### Crystals of space group P-6m2 that contain scandium: density and volume per atom

The following table gives density and volume per atom for 8 crystals of space group P-6m2 that contain scandium. These are calculated values, obtained with GPAW 26.7.0 at the PBEsol level.

| crystal | density (g/cm³) | volume per atom (Å³) |
|---|---|---|
| Sc4CdPb | 6.2 | 22.31 |
| ScZr4AlN2 | 5.7 | 16.93 |
| LuScAl2O6 | 5.2 | 11.75 |
| LiScSe2 | 3.7 | 23.60 |
| Sc2BeP2Te | 3.4 | 23.45 |
| LuMg6Sc | 3.3 | 22.95 |
| Sc2BeP2Se | 3.1 | 21.68 |
| Sc2BeP2S | 2.6 | 20.62 |

The highest density belongs to Sc4CdPb (6.2 g/cm³) and the lowest to Sc2BeP2S (2.6 g/cm³). Comparing volume per atom with density across the table shows no obvious pattern.

Mean atomic mass in u, divided by volume per atom in Å³ and multiplied by 1.6605, gives the density in g/cm³. Where a single element is exchanged for its heavier group neighbour, the density goes up at each step (Sc2BeP2S 2.6 g/cm³, Sc2BeP2Se 3.1 g/cm³, Sc2BeP2Te 3.4 g/cm³). Averaged over the 3 crystals that contain beryllium, the density is 3.0 g/cm³. For the others the mean is 4.8 g/cm³.